# Volume per atom and density for a set of crystals of space group Fm-3m

For this report I calculated the volume per atom and density of 11 crystals of space group Fm-3m, using PBE in the unnamed code, and the results are gathered in the table below. The mean atomic mass was not calculated but simply worked out from each formula.

```
crystal    mean atomic mass (u)  volume per atom (Å³)  density (g/cm³)
Rb3Bi                    116.35                  47.8             4.04
La2TiPtS6                 71.31                  21.4             5.53
Cs2LiYCl6                 57.44                  29.9             3.19
ZnPb3                    171.74                  28.7             9.93
Tl2SnCl6                  82.24                  30.1             4.53
Ba2NiMoO6                 52.53                  13.3             6.56
AlNi3                     50.77                  11.4             7.39
Cu3Ir                     95.71                  12.7            12.47
Sc2ZrCoO6                 33.61                  11.5             4.87
Ni3Sn                     73.70                  13.1             9.35
Rb2HfI6                  123.43                  46.0             4.46
```

Rb3Bi comes out with the largest volume per atom in the table, 47.8 Å³, whilst AlNi3 has the smallest volume per atom, 11.4 Å³. There is a general tendency for the density to be lower where the volume per atom is larger. ZnPb3 goes against this. Its volume per atom is larger than that of Sc2ZrCoO6 (28.7 Å³ against 11.5 Å³), yet its density is higher (9.93 g/cm³ against 4.87 g/cm³). Because density is the mean atomic mass divided by the volume per atom, the greater density of ZnPb3 follows from its heavier atoms (171.74 u, against 33.61 u for Sc2ZrCoO6), which outweigh its larger volume per atom. For the 3 crystals that contain nickel, the average volume per atom comes to 12.6 Å³, against 28.5 Å³ for the remaining crystals.